# Computed minimum direct gap, ionisation energy and surface energy across a set of films that contain aluminium

This table reports the minimum direct gap, ionisation energy and surface energy of 9 films that contain aluminium, calculated with PBEsol using GPAW.

\begin{tabular}{lrrrrr}
\hline
crystal & crystal structure & film & minimum direct gap (eV) & ionisation energy (eV) & surface energy (J/m²) \\
\hline
AlIn2Sb2P(010) & Imm2 & 11.0 Å & 0.348 & 4.531 & 0.56 \\
Al3As2P(11-20) & P3m1 & 9.9 Å & 0.967 & 5.455 & 0.86 \\
AlInSbAs(11-20) & P3m1 & 8.6 Å & 1.170 & 5.087 & 0.51 \\
AlAs(110) & zinc blende & 14.2 Å & 1.324 & 5.349 & 0.82 \\
Al2AsP(11-20) & R3m & 11.8 Å & 1.414 & 5.508 & 0.88 \\
AlInP2(110) & I-42d & 8.0 Å & 1.711 & 5.561 & 0.83 \\
AlBSbN(11-20) & P3m1 & 3.4 Å & 1.712 & 4.904 & 0.40 \\
AlN(11-20) & wurtzite & 9.3 Å & 3.034 & 5.911 & 2.42 \\
YAlO3(100) & Pnma & 8.0 Å & 3.510 & 6.329 & 1.62 \\
\hline
\end{tabular}

Moving to entries with a higher surface energy, one usually finds that the ionisation energy is higher as well. An exception is AlIn2Sb2P(010): its surface energy (0.56 J/m²) is higher than that of AlInSbAs(11-20) (0.51 J/m²), yet its ionisation energy, 4.531 eV, is lower than that of AlInSbAs(11-20) (5.087 eV). On average, crystals that contain antimony (3 of them) show a surface energy of 0.49 J/m², and the others one of 1.24 J/m².